The table holds calculated Poisson's ratio and formation energy for 14 crystals of space group C2/m. The method was PET-OMat-S, and the program was UPET.

```
crystal    Poisson's ratio  formation energy (eV/atom)
Ni2Cu3               0.323                       0.016
NaLiPd6              0.348                      -0.125
NaLiGa8              0.344                      -0.130
Fe2Ni4Pt3            0.232                      -0.151
Al2GaTe3             0.270                      -0.236
Ta3W2C5              0.259                      -0.276
Al2Cu2Pt             0.354                      -0.510
Ta6CN2               0.320                      -0.787
Nb4VN5               0.325                      -0.933
Sc4AlInN6            0.239                      -1.406
Y2Sc3InN6            0.228                      -1.496
Y6ScGaN8             0.252                      -1.533
Sc4Al3N7             0.207                      -1.589
Sc5AlN6              0.207                      -1.799
```

- There is a trend. A higher Poisson's ratio tends to go with a higher formation energy.
- Compare Nb4VN5 and Fe2Ni4Pt3. The Poisson's ratio is higher for Nb4VN5, 0.325 against 0.232. Still, the formation energy of Nb4VN5 is lower, -0.933 eV/atom against -0.151 eV/atom.
- Another exception is Al2Cu2Pt compared with Ni2Cu3. Its Poisson's ratio is higher: 0.354, while Ni2Cu3 has 0.323. Still, its formation energy of -0.510 eV/atom is lower than the 0.016 eV/atom of Ni2Cu3.
- The formation energy ranges from -1.799 eV/atom for Sc5AlN6 to 0.016 eV/atom for Ni2Cu3.
- Ni2Cu3 and Nb4VN5 have nearly the same Poisson's ratio, 0.323 and 0.325. Their formation energy differs clearly: 0.016 eV/atom against -0.933 eV/atom.

Keep in mind that calculations of this kind cannot tell us whether every crystal here can be made. Some are known only on paper.